**Crystals that contain zinc: effective electron mass, band gap and mean nearest-neighbour distance**

None of the values in this table are measured. The effective electron mass, band gap and mean nearest-neighbour distance of these 10 crystals that contain zinc come from LDA calculations carried out in GPAW. The mean atomic mass follows from the formula of each crystal and was not calculated.

```
crystal              electron mass (mₑ)  band gap (eV)  mean atomic mass (u)  mean nearest-neighbour distance (Å)
ZnCu2SiSe4 (I-42m)                0.073            0.4                  67.1                                 2.33
ZnCd3S4 (P3m1)                    0.126            1.1                  66.4                                 2.41
MgHf2ZnO6 (R3)                    1.559            4.5                  54.3                                 2.01
Na4MgZn3As4 (I-42m)               0.065            0.5                  51.0                                 2.68
BaSrZnMoO6 (R-3m)                 1.426            2.1                  48.2                                 2.09
CaZn2P2 (P-3m1)                   0.324            0.6                  46.6                                 2.47
Sc2Zn2S5 (P-3m1)                  0.369            1.1                  42.3                                 2.46
Zn2BeS3 (P3m1)                    0.408            2.7                  39.3                                 2.18
MgZnSi2O6 (R3)                    0.400            4.8                  24.2                                 1.81
NaZnCO3F (P-6m2)                  0.427            2.2                  23.9                                 1.60
```

In most cases, going to a crystal with a larger effective electron mass also brings a larger band gap. A counterexample is BaSrZnMoO6, which has a larger effective electron mass than MgZnSi2O6 (1.426 mₑ against 0.400 mₑ) and still a band gap that is smaller (2.1 eV against 4.8 eV). With 0.408 mₑ and 0.400 mₑ, Zn2BeS3 and MgZnSi2O6 are almost equal in effective electron mass, yet the band gap is 2.7 eV for Zn2BeS3 and 4.8 eV for MgZnSi2O6.